Calculated minimum direct gaps for crystals of space group Cm

Calculations with PBE, run in CP2K 2026.2, gave the minimum direct gaps of 13 crystals of space group Cm, which are listed in the table. Structural relaxation had been carried out earlier with PBEsol, and the relaxed structures were used as given. The mean atomic mass was taken from the chemical formula and was not calculated.

```
crystal         minimum direct gap (eV)  mean atomic mass (u)
In7As3P4                            0.2                    82
Sc2AlGaO6                           4.0                    28
TaBi2SbO8                           2.9                    71
Al7As3P4                            1.8                    38
Sc3Ga2InN6                          1.5                    39
Al2InAs3                            1.1                    66
CdGe2SnN4                           0.7                    54
ScGe2Sb3Te4Se4                      0.2                    99
TaVCdO6                             2.2                    49
Ga7As3P4                            1.2                    60
YAl3Ga2N6                           2.7                    33
Ga2AsN                              0.4                    57
Cd4Te2SeS                           0.2                   102
```

The mean atomic mass and the minimum direct gap mostly ran in opposite directions: crystals with a higher mean atomic mass generally showed a smaller minimum direct gap. Comparing TaBi2SbO8 with Sc3Ga2InN6 went against the tendency: the mean atomic mass of TaBi2SbO8 was higher (71 u against 39 u), yet its minimum direct gap was larger (2.9 eV against 1.5 eV). A further deviation appeared when Al2InAs3 was compared with Ga2AsN. The minimum direct gap of Al2InAs3 came out larger (1.1 eV against 0.4 eV), although Al2InAs3 had the higher mean atomic mass (66 u against 57 u). Along the series Al7As3P4 1.8 eV, Ga7As3P4 1.2 eV, In7As3P4 0.2 eV, in which one element moved down its group while the rest stayed the same, every step lowered the minimum direct gap.